### Band gaps for a set of crystals that contain aluminium

The table lists the band gaps of 19 crystals that contain aluminium, calculated with HSE06@PBE in GPAW 26.7.0. The geometries come from an earlier relaxation with r2SCAN. Unlike the other columns, the mean atomic mass was not calculated but taken from the formula.

\begin{tabular}{lrrr}
\hline
crystal & structure & mean atomic mass (u) & band gap (eV) \\
\hline
Al2InBP4 & Cm & 38 & 1.20 \\
AlInO3 & R3c & 38 & 4.04 \\
Al2AsP & P-4m2 & 40 & 1.93 \\
Al6Sb5As & Cm & 70 & 1.67 \\
AlGa2In3P6 & Pm & 58 & 1.90 \\
Al4Ga2As3P3 & Pm & 47 & 1.96 \\
Al2GaInSb4 & P-42m & 91 & 0.89 \\
AlInP2 & R3m & 51 & 2.04 \\
Lu3Al4InO12 & R3 & 47 & 5.02 \\
AlGaB4N6 & Pm & 19 & 4.21 \\
Al4Ga2Sb5As & Cm & 78 & 1.07 \\
AlAgTeS & I2\_12\_12\_1 & 74 & 1.90 \\
Al3Ga2InSb6 & Pm & 89 & 1.12 \\
AlGa5N6 & P31m & 38 & 3.57 \\
AlGa3Cd2S8 & C2 & 51 & 3.34 \\
Al5InSbAs5 & Pm & 62 & 1.59 \\
LaTa2AlSe8 & C2 & 97 & 0.88 \\
Ga3AlN4 & P3m1 & 37 & 3.63 \\
Ba2TaAlO6 & P4/mmm & 58 & 2.80 \\
\hline
\end{tabular}

The band gap mostly decreases as the mean atomic mass increases, so a higher mean atomic mass usually means a smaller band gap. A departure from this pattern appears for Ba2TaAlO6 and Al2InBP4. The mean atomic mass is higher for Ba2TaAlO6 (58 u) than for Al2InBP4 (38 u), yet the band gap is larger for Ba2TaAlO6 (2.80 eV) than for Al2InBP4 (1.20 eV). A mean band gap of 3.95 eV is found for the 3 crystals that contain oxygen, while the other crystals average 2.06 eV. The band gap is largest for Lu3Al4InO12 and smallest for LaTa2AlSe8.